## Crystals of space group I4/mmm, with mean nearest-neighbour distance and density

Calculated mean nearest-neighbour distance and density are tabulated for 15 crystals of space group I4/mmm. Calculations were done with SCAN in VASP. The mean atomic mass column is fixed by composition and is not a result of the calculations.

```
crystal   mean atomic mass (u)  mean nearest-neighbour distance (Å)  density (g/cm³)
Sr2ZnN2                   53.7                                2.110             4.71
Ba2TiO4                   55.2                                2.212             5.96
La2PdO4                   64.0                                2.228             7.21
Ba2HfO4                   73.9                                2.249             7.39
Co3NiSi8                  38.3                                2.295             5.11
ScCo2Si2                  43.8                                2.349             5.49
CaNi2Si2                  42.7                                2.435             4.74
CaFe2As2                  60.3                                2.443             6.30
SrFe2As2                  69.8                                2.472             6.56
LaCo2Ge2                  80.4                                2.490             8.00
BaNi2As2                  80.9                                2.543             6.78
CuPt2                    151.2                                2.627            18.38
CuAu2                    152.5                                2.669            16.69
LaPd2Ge2                  99.4                                2.677             8.62
NbW2                     153.5                                2.736            15.68
```

Where the mean nearest-neighbour distance is larger, the mean atomic mass is usually higher as well. Against this trend, the mean atomic mass of CaNi2Si2 (42.7 u) is lower than that of La2PdO4 (64.0 u), even though the mean nearest-neighbour distance of CaNi2Si2 (2.435 Å) is larger than that of La2PdO4 (2.228 Å). The tendency is also broken by Co3NiSi8 and Sr2ZnN2. The mean nearest-neighbour distance of Co3NiSi8 is larger than that of Sr2ZnN2 (2.295 Å compared with 2.110 Å), yet Co3NiSi8 shows a lower mean atomic mass (38.3 u compared with 53.7 u). For CuAu2 and LaPd2Ge2, the mean nearest-neighbour distance is nearly identical (2.669 Å, 2.677 Å), while the mean atomic mass is clearly different (152.5 u, 99.4 u).